Point defects in crystals that contain tin, calculated distance to the site's neighbours and change in volume per atom

GPAW calculations with PBEsol provided the distance to the site's neighbours and change in volume per atom of the 11 point defects in crystals that contain tin in the table.

```json
[
  {"crystal": "Sn2SeS3", "crystal structure": "Imm2", "defect": "Br-doped, cell of 24 atoms", "mean distance to neighbours (Å)": 2.883, "change in volume (%)": 0.233},
  {"crystal": "CdSnSb2", "crystal structure": "I-42d", "defect": "25% In, +0.75% biaxial strain in the (001) plane", "mean distance to neighbours (Å)": 2.807, "change in volume (%)": -0.338},
  {"crystal": "Ge4SnTe3Se2", "crystal structure": "Cm", "defect": "As-doped, cell of 30 atoms", "mean distance to neighbours (Å)": 2.739, "change in volume (%)": -1.422},
  {"crystal": "SiGe2Sn", "crystal structure": "P-4m2", "defect": "25% Sb", "mean distance to neighbours (Å)": 2.726, "change in volume (%)": 6.527},
  {"crystal": "SiGe3Sn4", "crystal structure": "P3m1", "defect": "25% In, +3% biaxial strain in the (0001) plane", "mean distance to neighbours (Å)": 2.712, "change in volume (%)": 0.572},
  {"crystal": "Si3Ge9Sn4", "crystal structure": "P3m1", "defect": "25% In", "mean distance to neighbours (Å)": 2.634, "change in volume (%)": -0.308},
  {"crystal": "Si3Ge3Sn2", "crystal structure": "P3m1", "defect": "In-doped, cell of 32 atoms", "mean distance to neighbours (Å)": 2.536, "change in volume (%)": -0.373},
  {"crystal": "Si9Sn", "crystal structure": "I-4m2", "defect": "Ga-doped, cell of 50 atoms", "mean distance to neighbours (Å)": 2.405, "change in volume (%)": -0.832},
  {"crystal": "MgSnN2", "crystal structure": "P3m1", "defect": "25% O", "mean distance to neighbours (Å)": 2.159, "change in volume (%)": 3.063},
  {"crystal": "SnSiO4", "crystal structure": "Cmmm", "defect": "Al-doped, +1% biaxial strain in the (001) plane, cell of 24 atoms", "mean distance to neighbours (Å)": 1.947, "change in volume (%)": -2.193},
  {"crystal": "GeSnO4", "crystal structure": "Cmmm", "defect": "Al-doped, cell of 24 atoms", "mean distance to neighbours (Å)": 1.938, "change in volume (%)": 0.069}
]
```

Among the crystals listed, the distance to the site's neighbours gives no clear indication of the change in volume per atom.